Calculated band gap and electron affinity of films with (001) faces

The table below collects the band gap and electron affinity of 18 films with (001) faces, all of which were calculated with PBE in SIESTA. The crystal structures used in these calculations had previously been relaxed with PBEsol.

| crystal | crystal structure | film | band gap (eV) | electron affinity (eV) |
|---|---|---|---|---|
| Al4GeO8(001) | C2/m | 7.6 Å | 1.8 | 4.84 |
| BaZrS3(001) | Pnma | 10.4 Å | 0.9 | 4.75 |
| AlGaO3(001) | C2/m | 11.1 Å | 1.9 | 4.74 |
| BiVO4(001) | I4_1/a | 5.8 Å | 2.6 | 4.41 |
| TiO2(001) | I4_1/amd | 4.8 Å | 1.8 | 4.07 |
| CaMoO4(001) | I4_1/a | 11.3 Å | 3.2 | 3.95 |
| KNa2SbS4(001) | I-42m | 11.7 Å | 2.2 | 3.64 |
| NaVO3(001) | C2/c | 11.1 Å | 3.0 | 3.61 |
| ZrGeO4(001) | I4_1/a | 10.5 Å | 3.7 | 3.58 |
| Li3Ag2Br5(001) | – | 14 Å, Ag at the surface | 1.4 | 3.48 |
| Mg6SiGe2(001) | Immm | 20.2 Å | 0.4 | 3.27 |
| ScTaO4(001) | C2/m | 6.5 Å | 3.9 | 2.62 |
| ScN(001) | rock salt | 4.5 Å | 0.4 | 2.58 |
| AlHO2(001) | Pa-3 | 4.8 Å | 4.4 | 2.39 |
| ZrO2(001) | P4_2/mnm | 8.1 Å | 3.0 | 1.97 |
| YScInN3(001) | – | 10 Å, Y at the surface | 0.6 | 1.82 |
| KAgSiO3(001) | C2/c | 5.0 Å | 2.7 | 1.53 |
| Ca3AsN(001) | Pnma | 10.0 Å | 0.8 | 0.50 |

The largest electron affinity in the table is found for Al4GeO8(001), namely 4.84 eV, and the smallest for Ca3AsN(001), namely 0.50 eV. The band gap offers little guidance as to the electron affinity here, since the two show no clear connection across the table.